The table lists the maximum shift of a host atom, density of states near the Fermi level and defect formation energy of 12 point defects in crystals that contain silicon, which we calculate with PBEsol in the unnamed plane-wave code.

```
crystal,crystal structure,defect,max. shift of a host atom (Å),DOS within 0.4 eV of the Fermi level (states/eV per atom),defect formation energy (eV)
Ti4Si3Ge,P2/m,"Si vacancy (site 2 of 3), cell of 31 atoms",0.1,0.7,2.124
Ti8Si7Ge,Pmmm,"Si vacancy (site 1 of 5), cell of 31 atoms",0.1,0.7,2.323
Co3Ru2Si5,P4/mmm,"Co-on-Si antisite (site 3 of 3), cell of 40 atoms",0.2,0.6,0.886
ZrCo2Si2,I4/mmm,"Co vacancy, cell of 24 atoms",0.3,0.6,1.586
Co3NiSi8,Cmmm,"Si vacancy (next to 2 Co and 2 Ni), cell of 23 atoms",0.0,0.4,2.686
CoAuSi2,Pmn2_1,"Au vacancy, cell of 31 atoms",0.5,0.4,0.045
WSiC2,P6_3mc,"Si vacancy, cell of 31 atoms",0.3,0.4,4.330
Nb2VSi6,C222,"Nb-on-V antisite, cell of 36 atoms",0.1,0.4,-0.324
Mg2Pd3Si,R-3m,"Pd-on-Si antisite, cell of 24 atoms",0.2,0.4,1.975
ZrSi,Pnma,"Si interstitial, cell of 33 atoms",0.3,0.4,3.978
Zr2HfTiSi8,Cm,"Si vacancy (site 7 of 8), cell of 35 atoms",0.1,0.3,1.657
MoSiGe,I4mm,"C interstitial, cell of 28 atoms",0.2,0.2,3.916
```

The defect formation energy does not follow the density of states near the Fermi level in any clear way here. The energies given are for neutral defects and for exchange of atoms with the pure elements.